# Calculated maximum shift of a host atom and outward shift of the neighbours of point defects in crystals that contain rhenium

Shown below are 12 point defects in crystals that contain rhenium with their maximum shift of a host atom and outward shift of the neighbours. All values were calculated with MACE-MPA-0 using MACE.

```
crystal    crystal structure                                                           defect  max. shift of a host atom (Å)  mean outward shift of neighbours (Å)
ReW2O9                  Cmmm                        O vacancy (site 1 of 4), cell of 23 atoms                           0.25                                 0.208
La2ReO5                 P4/n                        O vacancy (site 3 of 4), cell of 31 atoms                           0.19                                 0.189
ReWO6                   Cmmm                        O vacancy (site 2 of 6), cell of 23 atoms                           0.26                                 0.119
Re2MoO9                 Cmmm                        O vacancy (site 4 of 4), cell of 23 atoms                           0.11                                 0.055
IrRe3                 I4/mmm                       Re vacancy (site 2 of 2), cell of 31 atoms                           0.01                                -0.006
NbReB4                 P-6m2                                     Nb vacancy, cell of 47 atoms                           0.04                                -0.011
Be4GaRe                F-43m                                     Ga vacancy, cell of 23 atoms                           0.02                                -0.011
ReTcO6                P4/mmm                              Re-on-Tc antisite, cell of 32 atoms                           0.02                                -0.012
ReTeS                  F-43m                               Re-on-S antisite, cell of 24 atoms                           0.04                                -0.017
ScTaZnRe               F-43m                              Zn-on-Sc antisite, cell of 32 atoms                           0.07                                -0.036
ReMoTe2S2               Imm2                               S-on-Re antisite, cell of 24 atoms                           0.24                                -0.040
ReW2MoS8                   –  S vacancy (next to 1 Mo, 1 Re and 1 W), sheet, cell of 35 atoms                           0.38                                -0.106
```

The maximum shift of a host atom does not follow the outward shift of the neighbours in any clear way for these crystals. The largest outward shift of the neighbours in the table belongs to the O vacancy in ReW2O9 (0.208 Å), the smallest to the S vacancy in ReW2MoS8 (-0.106 Å). A mean outward shift of the neighbours of 0.112 Å is found for the 5 crystals that contain oxygen, against -0.032 Å for all other entries.